# Maximum shift of a host atom, defect formation energy and outward shift of the neighbours calculated for barium vacancies

For 19 barium vacancies we calculated the maximum shift of a host atom, defect formation energy and outward shift of the neighbours with PBEsol, using VASP. The results are collected in the table below.

```
crystal     crystal structure                                      defect  max. shift of a host atom (Å)  defect formation energy (eV)  mean outward shift of neighbours (Å)
Ba3Mo2O7               I4/mmm  Ba vacancy (9-fold site), cell of 23 atoms                          0.112                         2.907                                 0.027
Ba3HfTi2O9                 Cm  Ba vacancy (site 1 of 3), cell of 29 atoms                          0.165                         8.780                                 0.024
Ba2LaCu3O6             P4/mmm                Ba vacancy, cell of 23 atoms                          0.286                         6.971                                 0.012
BaNi2P4                I4/mmm                Ba vacancy, cell of 27 atoms                          0.093                         3.919                                −0.009
BaPtSi3                  I4mm                Ba vacancy, cell of 24 atoms                          0.146                         3.721                                −0.071
Ba2HfNbO6              P4/mmm                Ba vacancy, cell of 29 atoms                          0.118                         2.916                                 0.067
Ba2CdWO6                Fm-3m                Ba vacancy, cell of 29 atoms                          0.143                         8.852                                 0.088
Ba2ZrHfO6              P4/mmm                Ba vacancy, cell of 29 atoms                          0.120                         8.732                                 0.091
BaSnO3       cubic perovskite                Ba vacancy, cell of 39 atoms                          0.119                         8.946                                 0.119
BaMg4Si3               P4/mmm                Ba vacancy, cell of 31 atoms                          0.103                         3.189                                −0.039
BaTe2                  I4/mcm                Ba vacancy, cell of 23 atoms                          0.116                         4.745                                −0.056
BaS3                  P-42_1m                Ba vacancy, cell of 31 atoms                          0.173                         1.566                                 0.024
Ba3TiMoO8                 R3m  Ba vacancy (6-fold site), cell of 25 atoms                          0.155                         9.602                                 0.129
BaTiO3                   P4mm                Ba vacancy, cell of 39 atoms                          0.066                         8.868                                 0.041
BaRuO3               P6_3/mmc  Ba vacancy (site 1 of 2), cell of 39 atoms                          0.315                         5.617                                 0.018
BaAgAs               P6_3/mmc                Ba vacancy, cell of 23 atoms                          0.102                         4.123                                −0.025
Ba3SnS5                I4/mcm  Ba vacancy (8-fold site), cell of 35 atoms                          0.251                         6.010                                 0.110
Ba3ZrTi2O9               Cmm2  Ba vacancy (site 2 of 2), cell of 29 atoms                          0.097                         8.924                                 0.074
BaRh2AsP                 I4mm                Ba vacancy, cell of 24 atoms                          0.187                         2.523                                −0.026
```

The data show no consistent trend linking the outward shift of the neighbours to the maximum shift of a host atom. The Ba vacancy in Ba2HfNbO6 and the Ba vacancy in BaTe2 are almost indistinguishable in maximum shift of a host atom (0.118 Å against 0.116 Å), yet their outward shift of the neighbours differs substantially, being 0.067 Å for the Ba vacancy in Ba2HfNbO6 and −0.056 Å for the Ba vacancy in BaTe2.

All defects are treated in the neutral charge state, with the elemental phases as the reservoirs for added or removed atoms.